## Data: volume per atom and density of crystals that contain germanium

The table lists volume per atom and density for 15 crystals that contain germanium, calculated with PBE in VASP 6.6.1.

| crystal | volume per atom (Å³) | density (g/cm³) |
|---|---|---|
| GePb2 (P-3m1) | 36.819 | 7.3 |
| Ge3Sb4 (P6_3/m) | 34.519 | 4.8 |
| Ge2Se3S (P1) | 33.045 | 3.5 |
| SiGeSn2 (P3m1) | 28.862 | 4.9 |
| GeSnTeS (Cm) | 27.207 | 5.4 |
| Cu2GeSbP (P4mm) | 19.894 | 5.9 |
| LaRu2Ge2 (I4/mmm) | 19.063 | 8.5 |
| Zr3Ag4Ge2 (P-62m) | 18.859 | 8.3 |
| Si3Ge3Sn2C2 (Imm2) | 18.844 | 5.0 |
| TiGe (R-3m) | 16.442 | 6.1 |
| ZrHf2GeO8 (P2) | 13.436 | 6.7 |
| Ni8Si3Ge5 (Pm) | 13.166 | 7.2 |
| Co2SiGe (Pmma) | 12.198 | 7.4 |
| ZrSiGe2O8 (P-1) | 10.110 | 5.4 |
| Si3GeO8 (Pmmm) | 8.462 | 4.7 |

The density of LaRu2Ge2, 8.5 g/cm³, is the highest in the table. That of Ge2Se3S, 3.5 g/cm³, is the lowest. For these crystals, density and volume per atom are not related in any evident way.

The relation used: density = 1.6605 × (mean atomic mass in u) / (volume per atom in Å³), in g/cm³. Although GePb2 and Co2SiGe are nearly equal in density, at 7.3 g/cm³ and 7.4 g/cm³, their volume per atom differs clearly, at 36.819 Å³ and 12.198 Å³.